# A comparison of maximum atomic spin moment and density of states near the Fermi level in crystals of space group P4/mmm

The 10 crystals of space group P4/mmm considered here were each calculated with PBEsol+SOC, using VASP, and their maximum atomic spin moment and density of states near the Fermi level are collected in the table. Prior to these calculations, all structures were relaxed with PBEsol.

\begin{tabular}{lrr}
\hline
crystal & max. spin moment of an atom (μB) & DOS within 0.2 eV of the Fermi level (states/eV per atom) \\
\hline
Gd4BiSbO4 & 6.73 & 0.155 \\
DyGa5Co & 4.55 & 1.022 \\
MnCd2 & 3.41 & 0.688 \\
Mn4Co3Pd & 3.38 & 0.782 \\
FePt & 2.83 & 0.678 \\
MnAl & 2.26 & 0.542 \\
CoPt & 1.79 & 1.157 \\
Co2NiIr & 1.49 & 1.280 \\
MnAl2 & 1.40 & 0.546 \\
Sc2AlCo & 0.73 & 0.533 \\
\hline
\end{tabular}

Of all entries, Gd4BiSbO4 has the largest maximum atomic spin moment and Sc2AlCo the smallest maximum atomic spin moment, at 6.73 μB and 0.73 μB respectively. Taken across the table, density of states near the Fermi level and maximum atomic spin moment vary without any evident pattern between them.